## Crystals that contain oxygen compared by minimum direct gap and minimum optical phonon frequency

The following values of the minimum direct gap and minimum optical phonon frequency refer to 6 crystals that contain oxygen and were obtained from revPBE+D3 calculations performed with SIESTA.

| crystal | structure | minimum direct gap (eV) | min. optical phonon at Γ (cm⁻¹) |
|---|---|---|---|
| Sr2CaO3 | P-3m1 | 3.6 | 100.8 |
| ZnO | wurtzite | 1.1 | 98.8 |
| Cu2O | Pn-3m | 0.4 | -38.4 |
| MgZnO2 | Pmn2_1 | 2.0 | 100.7 |
| SrSnO3 | Imma | 1.5 | 65.3 |
| AlGaO3 | R3c | 3.8 | 183.5 |

With 183.5 cm⁻¹, AlGaO3 shows the highest minimum optical phonon frequency of the set, while Cu2O, with -38.4 cm⁻¹, shows the lowest. For most pairs of crystals in the table, the one with the higher minimum optical phonon frequency also has the larger minimum direct gap. The tendency does not hold for ZnO and SrSnO3. With a minimum optical phonon frequency of 98.8 cm⁻¹, ZnO exceeds SrSnO3 (65.3 cm⁻¹) in this respect, but its minimum direct gap of 1.1 eV is smaller than that of SrSnO3, which is 1.5 eV. Although the minimum optical phonon frequency of Sr2CaO3 (100.8 cm⁻¹) is close to that of MgZnO2 (100.7 cm⁻¹), their minimum direct gap values, 3.6 eV and 2.0 eV, are distinctly different. Negative entries in this table of phonon frequencies represent imaginary frequencies. Where such a value appears, the structure is not stable in the form considered.